### Crystals of three elements: densities of states at the Fermi level

This table gathers calculated densities of states at the Fermi level for 8 crystals of three elements. The calculations were done in VASP 6.6.1 with LAK. All structures used here had first been relaxed with PBEsol. The column with the mean atomic mass needs no calculation, since the formula fixes it.

```
crystal,structure,mean atomic mass (u),DOS at the Fermi level (states/eV per atom)
LiTiO2,R-3m,22,0.386
CoNi2Si6,Immm,38,0.126
Na2AgN,P4/mmm,42,0.181
MnCoNi6,P4/mmm,58,0.759
CePd2Si2,I4/mmm,82,1.265
ZrHfN,Cmmm,95,0.399
CuIrMo2,Pmm2,112,0.645
Ba2CuTe3,P-6,120,1.362
```

On the whole, the mean atomic mass goes up with the density of states at the Fermi level: where the density of states at the Fermi level is higher, the mean atomic mass tends to be higher too. The tendency does not hold everywhere. Compare MnCoNi6 and ZrHfN: the density of states at the Fermi level is 0.759 states/eV per atom for MnCoNi6 and 0.399 states/eV per atom for ZrHfN, while the mean atomic mass is 58 u for MnCoNi6 and 95 u for ZrHfN, so the mean atomic mass of MnCoNi6 is lower. The density of states at the Fermi level spans from 0.126 states/eV per atom for CoNi2Si6 to 1.362 states/eV per atom for Ba2CuTe3.